We calculated the formation energy and minimum direct gap of 15 crystals of two elements with rev-vdW-DF2, using Quantum ESPRESSO. The results are summarized in the table.

| crystal | structure | formation energy (eV/atom) | minimum direct gap (eV) |
|---|---|---|---|
| BeCl2 | fluorite | −0.55 | 2.0 |
| PI3 | P6_3 | −0.37 | 1.8 |
| GeF2 | fluorite | −2.00 | 4.2 |
| AsP5 | Cm | 0.03 | 0.3 |
| SnC | zinc blende | 0.75 | 0.6 |
| BeCl2 | CdI2 type | −1.37 | 6.2 |
| LiCl | rock salt | −2.01 | 6.4 |
| SiC | wurtzite | −0.29 | 4.0 |
| Si3H | P-3m1 | 0.04 | 1.4 |
| SnTe | P6_3/mmc | −0.13 | 0.4 |
| RuS2 | Pa-3 | −0.75 | 0.8 |
| Si3C5 | Cm | 0.63 | 0.3 |
| AsS | C2/c | −0.19 | 1.5 |
| AuBr3 | P2_1/c | −0.36 | 0.7 |
| LiCl | CsCl type | −1.72 | 5.2 |

The formation energy is highest for SnC and lowest for LiCl (rock salt), with values of 0.75 eV/atom and −2.01 eV/atom. As a rule, the formation energy is lower where the minimum direct gap is larger, though the trend is not strict.

Compare SiC with RuS2: the minimum direct gap is 4.0 eV for SiC and 0.8 eV for RuS2, so SiC has the larger minimum direct gap. Its formation energy, however, is higher, −0.29 eV/atom against −0.75 eV/atom. The 4 crystals that contain chlorine have a mean formation energy of −1.41 eV/atom, while the others have a mean of −0.24 eV/atom.